## The band gap and lattice parameter a of crystals of space group Pm-3m

Calculations with AM05+U in VASP gave the band gap and lattice parameter a of 8 crystals of space group Pm-3m. The table below shows the results.

| crystal | band gap (eV) | a (Å) |
|---|---|---|
| Sr3CaO4 | 3.24 | 5.07 |
| BaSr3O4 | 2.42 | 5.25 |
| Sr3PbO4 | 1.57 | 5.16 |
| Sr3NiO4 | 0.76 | 4.97 |
| Sc3InN | 0.00 | 4.42 |
| Y3InN | 0.00 | 4.76 |
| InNi3N | 0.00 | 3.82 |
| Co3InN | 0.00 | 3.78 |

The mean band gap is 0.00 eV for the 4 crystals that contain indium. It is 2.00 eV for the rest. The table shows a tendency. The larger the band gap, the larger the lattice parameter a, in most cases. Sr3CaO4 and BaSr3O4 are an exception. Sr3CaO4 has the larger band gap (3.24 eV against 2.42 eV). Yet its lattice parameter a is smaller, at 5.07 Å against 5.25 Å.